Computed effective electron mass, elastic constant C11, lattice parameter a and elastic constant C13 of crystals of space group P3m1 that contain sulfur

I ran LDA calculations in CP2K for 13 crystals of space group P3m1 that contain sulfur, and the table gives the effective electron mass, elastic constant C11, lattice parameter a and elastic constant C13 that came out of them.

```
crystal     electron mass (mₑ)  C11 (GPa)   a (Å)  C13 (GPa)
ZnHgS2                    0.06       97.8  3.9036       53.1
Zn3HgSe2S2                0.08      107.4  3.9298       47.4
Mg2HgSeS2                 0.11       87.3  4.1115       39.0
Ga4TeSe2S                 0.11       99.0  3.7702       11.7
CdZnS2                    0.13      101.4  3.9004       50.2
Zn5HgS6                   0.14      121.6  3.7907       52.7
Ga4Te2SeS                 0.15       88.2  3.8605       15.4
Ga3InS4                   0.16      111.9  3.6040       12.9
Pb2SeS                    0.23       58.2  4.9643        3.7
Sn2Se3S                   0.25      119.8  3.7650       21.6
SnSeS                     0.28      126.2  3.7218       21.1
SiSeS                     0.30      192.8  3.3523       11.2
Sn3SeS5                   0.31      135.9  3.6652       20.7
```

I find the largest effective electron mass for Sn3SeS5, 0.31 mₑ, and the smallest for ZnHgS2, 0.06 mₑ. A larger effective electron mass usually goes with a smaller lattice parameter a here. The tendency does not hold for Pb2SeS and Ga4TeSe2S. The effective electron mass of Pb2SeS is 0.23 mₑ and that of Ga4TeSe2S is 0.11 mₑ, but the lattice parameter a of Pb2SeS, 4.9643 Å, is larger than the 3.7702 Å of Ga4TeSe2S. Calculations of this kind do not show whether all of these crystals can be made, and some of them exist only on paper.